### Results for crystals that contain nickel: volume per atom and formation energy

For this part of the work we calculated the volume per atom and formation energy of 16 crystals that contain nickel, using r2SCAN as implemented in the unnamed code, and the results are collected in the table below. The mean atomic mass in the table is not a result of the calculations but follows directly from the formula.

| crystal | structure | mean atomic mass (u) | volume per atom (Å³) | formation energy (eV/atom) |
|---|---|---|---|---|
| NiPd5Sn8 | P1 | 110 | 20.14 | -0.3806 |
| NiPd2Sn4 | Cm | 107 | 19.70 | -0.3333 |
| Ni2PdSn4 | P1 | 100 | 18.73 | -0.2452 |
| NiSn | NiAs type | 89 | 17.00 | -0.2090 |
| NiCuAgSn | P2_1/m | 87 | 15.05 | 0.0479 |
| NiPd3Ge4 | Cc | 84 | 15.48 | -0.3571 |
| NiPdGe2 | P2_1/m | 78 | 14.75 | -0.3277 |
| Ni3Sn | P6_3/mmc | 74 | 12.53 | -0.1269 |
| Ni3PdGe4 | Cc | 72 | 14.05 | -0.2760 |
| TaNi2Si2 | I4/mmm | 71 | 12.65 | -0.5146 |
| Al6NiCuPt2 | P3m1 | 67 | 15.09 | -0.7730 |
| InNi3N | Pm-3m | 61 | 11.30 | -0.1375 |
| Al3Ni2Rh | P4/mmm | 50 | 12.26 | -0.8272 |
| NiSi | Pnma | 43 | 11.90 | -0.4756 |
| NiSi | rock salt | 43 | 13.02 | 0.1204 |
| ZnBe6Ni | R-3m | 22 | 8.86 | -0.0811 |

Looking across the table, the volume per atom and the mean atomic mass mostly move together, so that a larger volume per atom usually comes with a higher mean atomic mass. Against this trend, Al6NiCuPt2 combines a larger volume per atom than Ni3Sn (15.09 Å³ versus 12.53 Å³) with a mean atomic mass that is lower (67 u versus 74 u). A further exception appears in the comparison of NiSi (rock salt) with InNi3N, where the larger volume per atom belongs to NiSi (rock salt) (13.02 Å³ as opposed to 11.30 Å³) even though the mean atomic mass of NiSi (rock salt), 43 u, is lower than that of InNi3N, 61 u.